Point defects in crystals that contain palladium and their distance to the site's neighbours and change in volume per atom

We calculated the distance to the site's neighbours and change in volume per atom of 10 point defects in crystals that contain palladium with EAM, using LAMMPS 22 Jul 2025, and the results are collected in the table.

```
crystal	crystal structure	defect	mean distance to neighbours (Å)	change in volume (%)
Pd	fcc	6.25% Ag	2.771	0.766
Ni4PdPt2	R3m	25% Al	2.734	5.398
NiPd	C2/m	8.33% Ag	2.704	2.060
FeCoNiPd	Pmmm	12.5% Ag	2.672	1.462
Cu3Pd	Cu3Au type	Au-doped, cell of 32 atoms	2.626	0.469
CuPd	CsCl type	Au-doped, cell of 32 atoms	2.615	0.262
Co2Pd	Immm	10% Ni	2.608	-0.133
Ni2Pd	CdI2 type	25% Co	2.585	-3.109
Co5Pd2	R-3m	20% Ni	2.549	-0.342
Ni5Pd2Pt	P4/mmm	25% Fe	2.538	-2.360
```

The distance to the site's neighbours spans from 2.538 Å for Ni5Pd2Pt with 25% Fe up to 2.771 Å for Pd with 6.25% Ag. If we compare the change in volume per atom with the distance to the site's neighbours, we find that the two rise together for the most part. NiPd with 8.33% Ag does not fit this tendency: its change in volume per atom is larger than that of Pd with 6.25% Ag (2.060 % against 0.766 %), yet its distance to the site's neighbours is smaller (2.704 Å against 2.771 Å).